The minimum optical phonon frequency and maximum zone-centre phonon frequency without LO shift of crystals that contain silicon

Calculations with PET-OMat-S in UPET provide the minimum optical phonon frequency and maximum zone-centre phonon frequency without LO shift of the 10 crystals that contain silicon gathered in the table below.

| crystal | min. optical phonon at Γ (cm⁻¹) | max. phonon at Γ, no LO shift (cm⁻¹) |
|---|---|---|
| SiGe (Pmm2) | 96.79 | 458.5 |
| Nb4Zn3Ga6Si3 (Pmm2) | 78.02 | 358.4 |
| NiPd2RuSi2 (P3m1) | 87.05 | 356.2 |
| CoSiC (half-Heusler) | −215.44 | 366.0 |
| Si3Ge5 (P3m1) | 53.66 | 460.8 |
| ZrHfSiSe6 (P3m1) | −108.36 | 227.5 |
| HfTiTa2Si8 (P2) | 97.89 | 402.9 |
| Au4SiPbAs2P2 (Amm2) | −55.10 | 383.8 |
| TiSiN (I4_1md) | −250.92 | 634.8 |
| Hf3Si3N8 (R3) | 86.42 | 898.7 |

No clear connection between the minimum optical phonon frequency and the maximum zone-centre phonon frequency without LO shift can be made out in this table. NiPd2RuSi2 and Hf3Si3N8 have nearly the same minimum optical phonon frequency, 87.05 cm⁻¹ and 86.42 cm⁻¹, but their maximum zone-centre phonon frequencies without LO shift differ clearly, at 356.2 cm⁻¹ and 898.7 cm⁻¹. The minimum optical phonon frequencies range from −250.92 cm⁻¹ for TiSiN up to 97.89 cm⁻¹ for HfTiTa2Si8. Negative values in the phonon table are to be read as imaginary frequencies, which signal that the structure in this form does not correspond to a stable arrangement.